### Calculated volume per atom and density of crystals that contain magnesium

Calculated volume per atom and density are given for 10 crystals that contain magnesium. The calculations used LDA and were run in SIESTA. The mean atomic mass is not a calculated quantity. It follows directly from the chemical formula.

| crystal | structure | volume per atom (Å³) | density (g/cm³) | mean atomic mass (u) |
|---|---|---|---|---|
| Mg2CdPbF8 | I4/mmm | 12.09 | 6.0 | 43 |
| CaMg2N2 | P-3m1 | 12.73 | 3.0 | 23 |
| Mg4Te2SeS | P4mm | 22.27 | 4.3 | 58 |
| Mg5SeS4 | I-4m2 | 23.08 | 2.4 | 33 |
| MgSi2 | rutile | 23.30 | 1.9 | 27 |
| MgCdHg3S5 | Imm2 | 24.04 | 6.2 | 90 |
| MgSnAsP | R3m | 26.00 | 4.0 | 62 |
| CaMg2Sb2 | P-3m1 | 26.97 | 4.1 | 66 |
| Mg2BiBr | R3m | 32.16 | 4.4 | 84 |
| MgCdTe2 | Pmc2_1 | 33.04 | 4.9 | 98 |

There is a tendency for the density to be higher in crystals whose mean atomic mass is higher, with some exceptions. The tendency does not hold for CaMg2Sb2 compared with Mg2CdPbF8. With a higher mean atomic mass (66 u, against 43 u for Mg2CdPbF8), CaMg2Sb2 has a lower density, 4.1 g/cm³ against 6.0 g/cm³. Density is mean atomic mass over volume per atom. The mean atomic mass of CaMg2Sb2 is higher than that of Mg2CdPbF8, but the volume per atom is larger, 26.97 Å³ against 12.09 Å³, and this makes CaMg2Sb2 the less dense crystal. Averaged over the 3 crystals that contain cadmium, the density is 5.7 g/cm³, against 3.4 g/cm³ for the remaining crystals. At the upper end of the density range is MgCdHg3S5 with 6.2 g/cm³. At the lower end is MgSi2 with 1.9 g/cm³.